## Films that contain silicon compared by density of states near the Fermi level and work function

Tabulated are calculated density of states near the Fermi level and work function (optB86b-vdW, VASP) for 14 films that contain silicon. Geometries come from an earlier relaxation with PBEsol.

```
crystal           crystal structure                    film  DOS within 0.2 eV of the Fermi level (states/eV per atom)  work function (eV)
SiC(100)                       Ama2                   4.3 Å                                                       0.23               4.957
PtSi(001)                      Pnma                  11.8 Å                                                       0.28               4.882
HfTa2Si4Ge2(001)               C222                  20.1 Å                                                       0.43               4.431
CoNi2PtSi4(001)              P2_1/m                   7.7 Å                                                       0.47               5.240
ZrTiSi2Ge2(100)                  C2                  10.9 Å                                                       0.50               4.204
ZrTiSi2(100)                 P2_1/m                  15.4 Å                                                       0.53               3.727
TiSi(100)                      Pnma                  12.9 Å                                                       0.54               3.161
TiSi2(001)                     Fddd                  10.6 Å                                                       0.56               3.859
W3Si4Ge2(100)                  Fmm2                   9.2 Å                                                       0.58               4.568
MoSi(001)                     P2_13                   4.8 Å                                                       0.68               4.768
TaSi2(0001)                       –  9 Å, Si at the surface                                                       0.74               4.355
Ru2Si(001)                     Pnma                  14.8 Å                                                       0.84               4.822
ZrCo2Si2(100)                I4/mmm                   3.7 Å                                                       0.88               4.761
Ta3Si2Ge4(001)                   C2                   6.7 Å                                                       0.90               4.455
```

Work function and density of states near the Fermi level show no clear relation in this table. The density of states near the Fermi level is highest for Ta3Si2Ge4(001), at 0.90 states/eV per atom, and lowest for SiC(100), at 0.23 states/eV per atom. HfTa2Si4Ge2(001) and TaSi2(0001) have nearly the same work function (4.431 eV and 4.355 eV) but clearly different densities of states near the Fermi level (0.43 states/eV per atom and 0.74 states/eV per atom).